**Computed mean nearest-neighbour distance and density of crystals that contain boron**

Below are the mean nearest-neighbour distance and density of 12 crystals that contain boron. These were computed, not measured. We used r2SCAN as run in VASP. The mean atomic mass came from the formula alone, not from the calculations.

| crystal | structure | mean nearest-neighbour distance (Å) | mean atomic mass (u) | density (g/cm³) |
|---|---|---|---|---|
| AgPt3B | P6/mmm | 2.27 | 141 | 15.95 |
| In6BAs2P5 | I4mm | 2.49 | 72 | 5.70 |
| GaBSbP | P3m1 | 2.16 | 58 | 5.04 |
| GaB2As3 | Imm2 | 2.14 | 53 | 5.35 |
| Cr8BC3 | P422 | 2.12 | 39 | 7.18 |
| CoB | Cmcm | 1.94 | 35 | 7.58 |
| GaB2P3 | P3m1 | 2.05 | 31 | 3.58 |
| KBe2BBr2O3 | R32 | 1.84 | 31 | 2.84 |
| BCl3 | P6_3/m | 2.17 | 29 | 2.00 |
| B2S3 | P3_121 | 1.80 | 24 | 2.15 |
| AlB3P4 | P-43m | 2.06 | 23 | 2.76 |
| B6O | R-3m | 1.58 | 12 | 2.62 |

The mean nearest-neighbour distance ranged from 1.58 Å for B6O to 2.49 Å for In6BAs2P5. A higher mean atomic mass generally went with a larger mean nearest-neighbour distance. This was a tendency, not a strict rule. An exception appeared with Cr8BC3. Its mean atomic mass of 39 u exceeded the 29 u of BCl3. Its mean nearest-neighbour distance of 2.12 Å was nonetheless smaller than that of BCl3, which was 2.17 Å.